Comparing formation energy and elastic constant C12 across crystals that contain fluorine

The table below lists the formation energy and elastic constant C12 of 13 crystals that contain fluorine, all calculated with SevenNet-0 in SevenNet.

| crystal | structure | formation energy (eV/atom) | C12 (GPa) |
|---|---|---|---|
| K2TeBrF6 | Fm-3m | -2.03 | 5 |
| Sr2Ti2P2OF2 | I4/mmm | -2.42 | 63 |
| K2SiF6 | Fm-3m | -3.13 | 14 |
| RbIF2 | R-3m | -1.80 | 18 |
| ScCuF4 | R-3m | -2.77 | 73 |
| Ag2SiF6 | Fm-3m | -2.16 | 20 |
| MgAl2N2F2 | F-43m | -1.73 | 179 |
| YHF | half-Heusler | -1.95 | 74 |
| Rb4AsF | R-3m | -0.88 | 16 |
| Sc3C2F | P-3m1 | -1.42 | 107 |
| Sr2ClF3 | R3m | -3.55 | 32 |
| BaAlBO3F2 | P-62c | -3.21 | 69 |
| BaZrO2F2 | R3m | -3.35 | 117 |

Looking at the elastic constant C12, the two ends are MgAl2N2F2 (179 GPa) and K2TeBrF6 (5 GPa). The elastic constant C12 and the formation energy do not seem to be connected in any clear way here.